I've put the band gap and volume per atom of 10 crystals that contain silver into the table below. The figures come from HSE06 calculations run in VASP. The mean atomic mass follows from the formula alone and needs no calculation of this kind.

```
crystal                    mean atomic mass (u)  band gap (eV)  volume per atom (Å³)
ZnAg3 (Cu3Au type)                           97            0.0                  16.9
GaAgHg2Se2S2 (Fmm2)                         100            0.9                  25.5
TlAgS2 (I-42d)                               94            0.6                  25.7
Ag2HgSiTeSe2O (Cm)                           93            1.0                  25.5
CdAg3 (Cu3Au type)                          109            0.0                  18.4
TaAgO3 (cubic perovskite)                    67            3.4                  12.4
AlGa3Ag4Se8 (C2)                             81            1.6                  25.0
MgAg2SnSe4 (I-42m)                           84            1.1                  27.6
Ag2GeS3 (Cmc2_1)                             64            1.8                  22.6
Mg2InAgS4 (I-42m)                            50            2.9                  23.6
```

There is a general tendency for the band gap to be smaller where the mean atomic mass is higher. GaAgHg2Se2S2 has a higher mean atomic mass than ZnAg3 (100 u against 97 u), but its band gap, 0.9 eV, is larger than that of ZnAg3, 0.0 eV. The calculations don't establish that all of these crystals can be made. Some are purely hypothetical.